Computed volume per atom and density for crystals of three elements

We calculated the volume per atom and density of 11 crystals of three elements with SevenNet-l3i5+D3(BJ), using SevenNet, and collected the results in this table. The mean atomic mass isn't a calculated result. It follows directly from the formula.

| crystal | mean atomic mass (u) | volume per atom (Å³) | density (g/cm³) |
|---|---|---|---|
| CsCdCl3 (cubic perovskite) | 70 | 29.25 | 4.0 |
| BaCd2As2 (P-3m1) | 102 | 27.23 | 6.2 |
| CrGeTe3 (R-3) | 101 | 26.99 | 6.2 |
| SnSiO4 (R-3m) | 35 | 22.14 | 2.6 |
| SrZrO3 (P4mm) | 45 | 14.63 | 5.2 |
| SrZrO3 (cubic perovskite) | 45 | 14.55 | 5.2 |
| ScGaO3 (P3m1) | 33 | 11.85 | 4.6 |
| Co4Si3Ge (R3) | 49 | 10.91 | 7.5 |
| Hf3TiO8 (I-42m) | 59 | 10.84 | 9.1 |
| NbAlO4 (P-4m2) | 31 | 9.97 | 5.1 |
| Si3GeO8 (C2/m) | 24 | 8.25 | 4.8 |

- CsCdCl3 comes out on top for volume per atom with 29.25 Å³, while Si3GeO8 sits at the bottom with 8.25 Å³.
- Crystals with a higher mean atomic mass tend to have a larger volume per atom as well.
- Hf3TiO8 and SnSiO4 go against the trend. With 59 u against 35 u, Hf3TiO8 has the higher mean atomic mass, yet its volume per atom of 10.84 Å³ is smaller than the 22.14 Å³ of SnSiO4.
- The mean volume per atom is 13.18 Å³ across the 7 crystals that contain oxygen, compared with 23.59 Å³ across the others.